**Young's modulus, Poisson's ratio and maximum zone-centre phonon frequency without LO shift of crystals of space group R-3**

Each row is one of 17 crystals of space group R-3, with its Young's modulus, Poisson's ratio and maximum zone-centre phonon frequency without LO shift as calculated with PET-OMAD-S in UPET.

| crystal | Young's modulus (GPa) | Poisson's ratio | max. phonon at Γ, no LO shift (cm⁻¹) |
|---|---|---|---|
| CrW3O12 | 111.09 | −0.036 | 993.0 |
| CdSnF6 | 33.11 | 0.126 | 584.9 |
| MgPdF6 | 67.63 | 0.159 | 591.7 |
| MoTe3O12 | 196.14 | 0.182 | 884.8 |
| Li2TaNbSe6 | 82.06 | 0.205 | 315.2 |
| TiNbAl10 | 161.96 | 0.213 | 359.8 |
| Mg6WSeO12 | 191.37 | 0.272 | 840.8 |
| MgSnO3 | 195.11 | 0.281 | 609.8 |
| CaSnB2O6 | 154.86 | 0.287 | 1211.7 |
| CaMgC2O6 | 115.18 | 0.293 | 1425.7 |
| LiW6Se8 | 66.25 | 0.300 | 394.2 |
| MgTiSe3 | 67.60 | 0.318 | 299.9 |
| In6MoO12 | 170.98 | 0.319 | 764.5 |
| AlInS3 | 94.82 | 0.320 | 375.5 |
| CaCdC2O6 | 87.48 | 0.338 | 1390.9 |
| ZrCdO3 | 120.99 | 0.361 | 618.7 |
| La2ZnNiS6 | 57.93 | 0.373 | 321.0 |

As for Young's modulus and Poisson's ratio, I can't see a clear link between them in these numbers. If we take just the 3 crystals that contain tungsten, their Poisson's ratio averages 0.179, against 0.270 for the other crystals.